Data set on crystals that contain copper, with density of states near the Fermi level, Fermi velocity and maximum atomic spin moment

Listed are 10 crystals that contain copper with their density of states near the Fermi level, Fermi velocity and maximum atomic spin moment, as calculated in FLEUR MaX-R8.1 with PW91. The crystal structures had been relaxed with PBE beforehand. The mean atomic mass needed no calculation beyond the formula.

| crystal | DOS within 0.2 eV of the Fermi level (states/eV per atom) | mean Fermi velocity (×10⁵ m/s) | mean atomic mass (u) | max. spin moment of an atom (μB) |
|---|---|---|---|---|
| CoCu (WC type) | 0.97 | 3.302 | 61.24 | 1.7 |
| AlCo2Cu (P3m1) | 0.85 | 2.703 | 52.10 | 1.8 |
| Co3Cu (R-3m) | 1.01 | 3.010 | 60.09 | 1.7 |
| MnAl2Cu (P4/mmm) | 0.41 | 4.582 | 43.11 | 2.2 |
| NiCu (C2/m) | 1.08 | 2.376 | 61.12 | 0.2 |
| InCo2Cu (P3m1) | 0.84 | 2.898 | 74.06 | 1.8 |
| Co2CuAg (P3m1) | 0.58 | 4.572 | 72.32 | 1.8 |
| MnFeNiCu (Pmmm) | 0.92 | 3.173 | 58.26 | 3.0 |
| Al2CoCu (P4/mmm) | 0.39 | 5.472 | 44.11 | 0.5 |
| Co3Cu (Cu3Au type) | 1.09 | 3.002 | 60.09 | 1.7 |

The Fermi velocity ranged from 2.376 ×10⁵ m/s for NiCu to 5.472 ×10⁵ m/s for Al2CoCu. Where the density of states near the Fermi level was higher, the Fermi velocity was mostly lower. The comparison of CoCu with InCo2Cu ran the other way. With 0.97 states/eV per atom against 0.84 states/eV per atom, CoCu had the higher density of states near the Fermi level, yet its Fermi velocity of 3.302 ×10⁵ m/s was higher than the 2.898 ×10⁵ m/s of InCo2Cu.